The table lists the band gap and lattice parameter a of 9 crystals of space group Pc that contain oxygen, calculated with PBE in VASP.

```
crystal    band gap (eV)  a (Å)
TiVO4               0.00   5.49
Na2ZnSiO4           3.17   5.34
ZrSnO4              2.82   5.21
HfWO5               0.94   3.89
HfGeO4              3.40   4.88
ScIn3O6             1.73   5.54
ZrWO4               0.00   5.09
Ga3InO6             1.58   5.20
ScNbO4              2.59   5.08
```

Of all entries, ScIn3O6 gave the largest lattice parameter a (5.54 Å) and HfWO5 the smallest (3.89 Å). The lattice parameter a and the band gap showed no evident connection across these crystals. For TiVO4 the lattice parameter a was 5.49 Å and the band gap 0.00 eV. For ScIn3O6 the lattice parameter a was close, at 5.54 Å, but the band gap was 1.73 eV.